Below are 12 crystals of space group Cmmm. For each one the table gives the formation energy, Debye temperature, longitudinal speed of sound and Poisson's ratio, as calculated with PBEsol in the unnamed plane-wave code.

| crystal | formation energy (eV/atom) | elastic Debye temperature (K) | longitudinal speed of sound (km/s) | Poisson's ratio |
|---|---|---|---|---|
| In3Pb | 0.00 | 97.9 | 2.5 | 0.4322 |
| TiTa | 0.06 | 256.5 | 4.4 | 0.3758 |
| Ti6CoNi2W3 | −0.21 | 351.1 | 5.3 | 0.3485 |
| Al3Rh5 | −0.74 | 428.3 | 6.0 | 0.3299 |
| GaIn3Te4 | −0.26 | 182.1 | 3.3 | 0.3298 |
| Cs2Pb2I3Br3 | −1.29 | 114.0 | 2.4 | 0.3246 |
| LiNb2O5 | −2.51 | 593.6 | 7.9 | 0.3194 |
| TaNbMo4 | −0.14 | 412.2 | 5.9 | 0.3095 |
| VSnO4 | −2.02 | 633.5 | 7.8 | 0.2933 |
| Hf2SiGeO8 | −2.77 | 607.6 | 7.3 | 0.2787 |
| ZrHf2NbN4 | −1.72 | 571.9 | 6.8 | 0.2616 |
| WMoSi4 | −0.53 | 676.8 | 7.7 | 0.1646 |

The highest Poisson's ratio in the table belongs to In3Pb (0.4322). The lowest Poisson's ratio belongs to WMoSi4 (0.1646). On the whole, Poisson's ratio and Debye temperature pull in opposite directions here: where the Poisson's ratio is higher, the Debye temperature is usually lower. Exceptions exist. Take Ti6CoNi2W3: its Poisson's ratio, 0.3485, is higher than that of Cs2Pb2I3Br3, 0.3246. Yet its Debye temperature, 351.1 K, is higher than that of Cs2Pb2I3Br3, 114.0 K. Likewise, the Poisson's ratio of VSnO4 (0.2933) is higher than that of ZrHf2NbN4 (0.2616), yet the Debye temperature of VSnO4 is higher, at 633.5 K against 571.9 K. Al3Rh5 and GaIn3Te4 have nearly the same Poisson's ratio (0.3299 and 0.3298), but their Debye temperature differs clearly: 428.3 K against 182.1 K.